We calculate the density and mean nearest-neighbour distance of 8 crystals of three elements with MACE-MPA-0, running MACE 0.3.16, and collect the results in this table. The mean atomic mass column needs only the formula of each crystal, not a calculation.

```
crystal,mean atomic mass (u),density (g/cm³),mean nearest-neighbour distance (Å)
Mg3MnO4 (Pm-3m),24.0,3.876,2.17
NaFeO2 (C2/m),27.7,4.080,2.17
V2GeC (P6_3/mmc),46.6,6.601,2.18
SiGe2Sn (Pmm2),73.0,4.816,2.49
In2AsN (Pmn2_1),79.6,6.103,2.31
LiInTe2 (R-3m),94.2,5.670,3.02
Hg3Cl2O2 (P2_1/c),100.7,7.994,2.32
Mg2Pb3As3 (P4mm),111.9,7.430,2.99
```

Crystals with a higher mean atomic mass mostly have a higher density as well. LiInTe2 breaks the pattern relative to V2GeC. Its mean atomic mass is higher (94.2 u against 46.6 u), while its density is lower (5.670 g/cm³ against 6.601 g/cm³). LiInTe2 is less dense than V2GeC despite its heavier atoms. The reason is the volume per atom, 27.6 Å³ for LiInTe2 against 11.7 Å³ for V2GeC.